Results for crystals that contain cadmium: effective electron mass and band gap

With PBE in GPAW 26.7.0, the effective electron mass and band gap were calculated for 8 crystals that contain cadmium, and the table collects the results. The column of mean atomic mass is derived from the formula rather than calculated.

| crystal | electron mass (mₑ) | mean atomic mass (u) | band gap (eV) |
|---|---|---|---|
| RbK3Cd4Cl12 (Im-3m) | 0.249 | 54 | 1.8 |
| ZnCdSn2O4 (Pm) | 0.515 | 60 | 0.7 |
| CdHgTeS (P2) | 0.178 | 118 | 0.4 |
| MgCd2HgSe4 (Pmm2) | 0.066 | 96 | 0.5 |
| Zn5CdSe3S3 (P3m1) | 0.120 | 64 | 1.1 |
| MgCd3F8 (Immm) | 0.471 | 43 | 3.4 |
| Ca2MgCdF8 (Pmm2) | 0.617 | 31 | 4.8 |
| Mg5Cd3Se3S5 (Cm) | 0.189 | 53 | 1.8 |

The effective electron mass ranges from 0.066 mₑ for MgCd2HgSe4 to 0.617 mₑ for Ca2MgCdF8. Where the mean atomic mass is higher, the effective electron mass is mostly smaller. The tendency does not hold for ZnCdSn2O4 and Mg5Cd3Se3S5: the mean atomic mass of ZnCdSn2O4 is higher (60 u against 53 u), but its effective electron mass, 0.515 mₑ, is larger than that of Mg5Cd3Se3S5, 0.189 mₑ.

Band gaps calculated with PBE are usually smaller than measured ones.